The table below lists the substitution energy and distance to the site's neighbours of 7 zinc-doped crystals that contain tellurium, all calculated with PBEsol in the unnamed plane-wave code.

\begin{tabular}{lrrrr}
\hline
crystal & crystal structure & defect & substitution energy (eV) & mean distance to neighbours (Å) \\
\hline
La4InTe3 & I4/mmm & Zn-doped, cell of 32 atoms & 0.77 & 3.1476 \\
CoTe2 & Pnnm & Zn-doped, cell of 24 atoms & 0.72 & 2.7110 \\
In2SnTe & I-42d & Zn-doped, cell of 32 atoms & 0.44 & 2.6619 \\
GaCuTe2 & I-42d & Zn-doped, +2\% biaxial strain in the (001) plane, cell of 32 atoms & 0.24 & 2.6456 \\
InCuTe2 & I-42d & Zn-doped, cell of 32 atoms & 0.15 & 2.6473 \\
Cu2HgSnTe4 & I-42m & Zn-doped, cell of 32 atoms & -0.41 & 2.6633 \\
Cu3SbTe4 & I-42m & Zn-doped, cell of 32 atoms & -0.41 & 2.6337 \\
\hline
\end{tabular}

The substitution energy and the distance to the site's neighbours go roughly together in this table, in that a higher substitution energy usually comes with a larger distance to the site's neighbours. This does not hold for Zn-doped GaCuTe2 and Zn-doped Cu2HgSnTe4. The substitution energy of Zn-doped GaCuTe2 is higher (0.24 eV against −0.41 eV), but its distance to the site's neighbours of 2.6456 Å is smaller than the 2.6633 Å of Zn-doped Cu2HgSnTe4. Averaged over the 4 entries that contain copper, the distance to the site's neighbours comes to 2.6475 Å, against 2.8402 Å for the remaining crystals. Defect energies here are for neutral defects, with atoms exchanged with the pure elements.